Calculated mean nearest-neighbour distance, elastic constant C33 and elastic constant C13 for crystals that contain aluminium

The table below lists the mean nearest-neighbour distance, elastic constant C33 and elastic constant C13 of 12 crystals that contain aluminium, all calculated with PET-OMAD-S in UPET.

| crystal | structure | mean nearest-neighbour distance (Å) | C33 (GPa) | C13 (GPa) |
|---|---|---|---|---|
| Al4CuAu | I422 | 2.61 | 175.0 | 79 |
| AlGa2In2N5 | I-4m2 | 1.99 | 220.5 | 132 |
| Zr2Al3Tl3 | P-4m2 | 3.01 | 115.5 | 67 |
| AlGa2InP4 | I-42m | 2.38 | 111.8 | 59 |
| Al4Ga2As3N3 | P3m1 | 2.08 | 203.1 | 71 |
| TiAlN2 | P4/mmm | 2.06 | 391.0 | 119 |
| Al5AuW2 | P4/mmm | 2.73 | 277.9 | 86 |
| AlIn2SbAs2 | P3m1 | 2.58 | 102.8 | 31 |
| Ti3Nb3Al2C4 | P3m1 | 2.25 | 298.8 | 104 |
| Al2CdTe4 | P-42m | 2.67 | 40.9 | 21 |
| AlSn2N | P6_3/mmc | 2.57 | 80.7 | 49 |
| AlBAs2 | R3m | 2.18 | 206.9 | 50 |

There is a general tendency for the elastic constant C13 to be higher where the elastic constant C33 is higher, with some exceptions. This does not hold for Ti3Nb3Al2C4 and AlGa2In2N5: the elastic constant C33 of Ti3Nb3Al2C4 is higher (298.8 GPa compared with 220.5 GPa), but its elastic constant C13 is lower, 104 GPa against 132 GPa. Looking at the elastic constant C13, the extremes are AlGa2In2N5 at 132 GPa and Al2CdTe4 at 21 GPa. The mean elastic constant C13 is 93 GPa over the 4 crystals that contain nitrogen and 62 GPa over the others.